### Survey of volume per atom and density in crystals of two elements

For this screening we calculated the volume per atom and density of 10 crystals of two elements using LDA-PW92 as implemented in ABACUS 3.10.1, and the results are collected in the table. One column, the mean atomic mass, is simply worked out from the formula rather than calculated.

| crystal | structure | volume per atom (Å³) | mean atomic mass (u) | density (g/cm³) |
|---|---|---|---|---|
| PbTe | rock salt | 32.5 | 167 | 8.55 |
| HgS | zinc blende | 24.5 | 116 | 7.89 |
| FeO | rock salt | 9.2 | 36 | 6.46 |
| GaN | wurtzite | 11.0 | 42 | 6.30 |
| GaSb | zinc blende | 27.6 | 96 | 5.76 |
| CdS | zinc blende | 23.9 | 72 | 5.01 |
| ZrS2 | CdI2 type | 21.2 | 52 | 4.06 |
| BN | zinc blende | 5.7 | 12 | 3.59 |
| SiC | zinc blende | 10.1 | 20 | 3.29 |
| KCl | rock salt | 28.0 | 37 | 2.21 |

There is a general tendency for a larger volume per atom to come with a higher mean atomic mass, with some exceptions. Compare CdS with KCl: the mean atomic mass is higher for CdS (72 u against 37 u), while the volume per atom is smaller (23.9 Å³ against 28.0 Å³). The largest volume per atom belongs to PbTe and the smallest volume per atom to BN, with 32.5 Å³ and 5.7 Å³ respectively. Since LDA-PW92 usually gives slightly smaller volumes than measured, the densities it gives are slightly too high.